Calculations with rev-vdW-DF2, run in VASP 6.6.1, supplied the lattice parameter a and band gap of the 8 crystals of the CdI2 type that contain iodine collected in the table below.

\begin{tabular}{lrr}
\hline
crystal & a (Å) & band gap (eV) \\
\hline
NiI2 & 3.9188 & 0.000 \\
FeI2 & 3.9612 & 0.000 \\
CoI2 & 3.8480 & 0.000 \\
MnI2 & 4.1007 & 0.851 \\
GeI2 & 4.2390 & 1.895 \\
PbI2 & 4.5716 & 2.123 \\
CdI2 & 4.2658 & 2.176 \\
MgI2 & 4.1586 & 3.408 \\
\hline
\end{tabular}

At one end of the range stands PbI2, whose lattice parameter a of 4.5716 Å is the largest here. At the other end is CoI2, with 3.8480 Å. Broadly speaking, a larger band gap goes hand in hand with a larger lattice parameter a in this table. The comparison between MgI2 and PbI2 breaks the pattern. The band gap is 3.408 eV for MgI2 and 2.123 eV for PbI2, but the lattice parameter a of MgI2, 4.1586 Å, is smaller than the 4.5716 Å found for PbI2.